# Band gaps of crystals that contain aluminium

This table gives calculated band gaps of 15 crystals that contain aluminium. The calculations were done with PBE+D3(BJ) in CP2K. Structure relaxation had been done beforehand with r2SCAN. The mean atomic masses were not computed but derived from the formulas.

\begin{tabular}{lrr}
\hline
crystal & band gap (eV) & mean atomic mass (u) \\
\hline
Al2B4PN5 (P3m1) & 0.00 & 16.5 \\
AlGa2N3 (Imm2) & 2.47 & 34.7 \\
Al2Ga4PN5 (P3m1) & 0.00 & 36.2 \\
Cs2NaAlF6 (Fm-3m) & 7.14 & 43.0 \\
Al4Cu15 (P4/mmm) & 0.00 & 55.8 \\
Al3SbAs2 (I-4m2) & 1.24 & 58.8 \\
AlInAsP (P3m1) & 0.69 & 61.9 \\
AlGa4As5 (Imm2) & 0.73 & 68.0 \\
Sr3AlAs3 (Cmce) & 0.96 & 73.5 \\
AlIn5As5N (Pm) & 0.00 & 82.5 \\
AlTlAsP (P3m1) & 0.00 & 84.3 \\
AlBiAsP (P3m1) & 0.00 & 85.5 \\
Al2InSb3 (Imm2) & 0.81 & 89.0 \\
AlIn5SbAs5 (Pm) & 0.00 & 91.5 \\
Al2In3Sb5 (C2) & 0.35 & 100.7 \\
\hline
\end{tabular}

Compared crystal by crystal, mean atomic mass and band gap follow no recognizable pattern.